### Computed elastic constant C13, band gap, Young's modulus and isotopically pure lattice thermal conductivity at 300 K for crystals of space group P-3m1

The following table holds calculated elastic constant C13, band gap, Young's modulus and isotopically pure lattice thermal conductivity at 300 K for 8 crystals of space group P-3m1. GPAW was used with PBEsol for all of them.

```
crystal   C13 (GPa)  band gap (eV)  Young's modulus (GPa)  lattice thermal conductivity at 300 K, single isotopes (W/(m K))
LiIrS2         40.3            1.1                  114.5                                                             14.90
KIrS2          39.6            1.2                  106.1                                                             19.09
Ca2MgS3        41.4            2.4                  105.1                                                             11.11
CaMg2P2        30.6            1.3                  105.0                                                              7.73
NaIrS2         41.4            1.0                  103.7                                                             15.99
CaCd2P2        34.7            0.9                   95.3                                                              3.64
BaMg2As2       27.2            1.0                   84.7                                                              5.75
CaCd2As2       31.2            0.3                   80.3                                                              2.43
```

- No crystal in the table has a Young's modulus above that of LiIrS2, which is 114.5 GPa. No crystal has one below that of CaCd2As2, which is 80.3 GPa.
- The Young's modulus and the isotopically pure lattice thermal conductivity at 300 K tend to rise together. There may be exceptions.
- An exception is Ca2MgS3. Its Young's modulus of 105.1 GPa is higher than the 103.7 GPa of NaIrS2. Its isotopically pure lattice thermal conductivity at 300 K of 11.11 W/(m K) is lower than the 15.99 W/(m K) of NaIrS2.
- The mean Young's modulus is 107.3 GPa for the 4 crystals that contain sulfur. It is 91.3 GPa for the others.
- The Young's modulus has no steady trend in the series LiIrS2 114.5 GPa, NaIrS2 103.7 GPa, KIrS2 106.1 GPa. Here one element is replaced by heavier members of its group.

Measured band gaps are usually larger than those calculated with PBEsol.